Using PBE in ABINIT 10.8.3, I worked out the minimum direct gap and ionisation energy for 12 films that contain aluminium, and these calculated values make up the table below.

| crystal | crystal structure | film | minimum direct gap (eV) | ionisation energy (eV) |
|---|---|---|---|---|
| Al2O3(11-20) | R-3 | 9.7 Å | 3.70 | 7.350 |
| AlH3(11-20) | R-3c | 11.2 Å | 2.12 | 6.604 |
| Al3InO6(100) | – | 12 Å, In at the surface | 3.04 | 6.535 |
| GaAlP2(11-20) | P3m1 | 3.9 Å | 2.22 | 5.875 |
| AlN(10-10) | wurtzite | 13.5 Å | 2.78 | 5.632 |
| Al5Sb2P3(11-20) | R3m | 4.1 Å | 1.91 | 5.593 |
| Al2Ga3P5(11-20) | R3m | 7.8 Å | 1.64 | 5.532 |
| Al2Ga2AsP3(010) | Cm | 9.8 Å | 1.78 | 5.512 |
| Al5GaN6(10-10) | P31m | 4.7 Å | 1.90 | 5.405 |
| AlAs(110) | zinc blende | 8.1 Å | 1.68 | 5.364 |
| Al2CO(11-20) | P-6m2 | 10.4 Å | 2.34 | 5.242 |
| Al5Sb2As3(110) | – | 10 Å, Sb at the surface | 1.06 | 4.734 |

Looking at the ionisation energy, the two ends of the range are Al2O3(11-20) at 7.350 eV and Al5Sb2As3(110) at 4.734 eV. The data suggest that the minimum direct gap tends to increase with the ionisation energy, even if not every crystal follows this. Al2Ga3P5(11-20) and Al2CO(11-20) are a case where the tendency fails, since Al2Ga3P5(11-20) has the higher ionisation energy (5.532 eV compared with 5.242 eV) but a minimum direct gap that is smaller (1.64 eV compared with 2.34 eV). Another case that does not fit is AlH3(11-20) against AlN(10-10). Although AlH3(11-20) has the higher ionisation energy, at 6.604 eV rather than 5.632 eV, its minimum direct gap of 2.12 eV is smaller than the 2.78 eV calculated for AlN(10-10). AlN(10-10) (ionisation energy 5.632 eV) and Al2Ga3P5(11-20) (ionisation energy 5.532 eV) are nearly identical in ionisation energy but not in minimum direct gap, which is 2.78 eV and 1.64 eV respectively.